For 8 films with (11-20) faces that contain nitrogen, the work function and density of states near the Fermi level given here were obtained from PBE calculations carried out with CP2K. The geometries were taken from an earlier relaxation with PBEsol.

```json
[
  {"crystal": "TiWN2(11-20)", "crystal structure": "P-6m2", "film": "8.5 Å", "work function (eV)": 4.3, "DOS within 0.2 eV of the Fermi level (states/eV per atom)": 0.53},
  {"crystal": "TiMoN2(11-20)", "crystal structure": "P-6m2", "film": "7.1 Å", "work function (eV)": 4.0, "DOS within 0.2 eV of the Fermi level (states/eV per atom)": 0.65},
  {"crystal": "ZrTaNb2N4(11-20)", "crystal structure": "P3m1", "film": "7.5 Å", "work function (eV)": 3.8, "DOS within 0.2 eV of the Fermi level (states/eV per atom)": 0.62},
  {"crystal": "TiNbCN(11-20)", "crystal structure": "R3m", "film": "6.1 Å", "work function (eV)": 3.8, "DOS within 0.2 eV of the Fermi level (states/eV per atom)": 0.43},
  {"crystal": "HfNbCN(11-20)", "crystal structure": "R3m", "film": "6.3 Å", "work function (eV)": 3.6, "DOS within 0.2 eV of the Fermi level (states/eV per atom)": 0.42},
  {"crystal": "Hf4Al2CN(11-20)", "crystal structure": "P-3m1", "film": "4.8 Å", "work function (eV)": 3.6, "DOS within 0.2 eV of the Fermi level (states/eV per atom)": 0.65},
  {"crystal": "Ti2N(11-20)", "crystal structure": "R-3m", "film": "7.5 Å", "work function (eV)": 3.1, "DOS within 0.2 eV of the Fermi level (states/eV per atom)": 0.98},
  {"crystal": "Zr2Hf2CN3(11-20)", "crystal structure": "R3m", "film": "8.1 Å", "work function (eV)": 3.1, "DOS within 0.2 eV of the Fermi level (states/eV per atom)": 0.41}
]
```

The density of states near the Fermi level is highest for Ti2N(11-20), at 0.98 states/eV per atom, and lowest for Zr2Hf2CN3(11-20), at 0.41 states/eV per atom. No evident connection between the density of states near the Fermi level and the work function emerges from these data. The 4 crystals that contain carbon have a mean density of states near the Fermi level of 0.48 states/eV per atom, while the remaining ones average 0.70 states/eV per atom.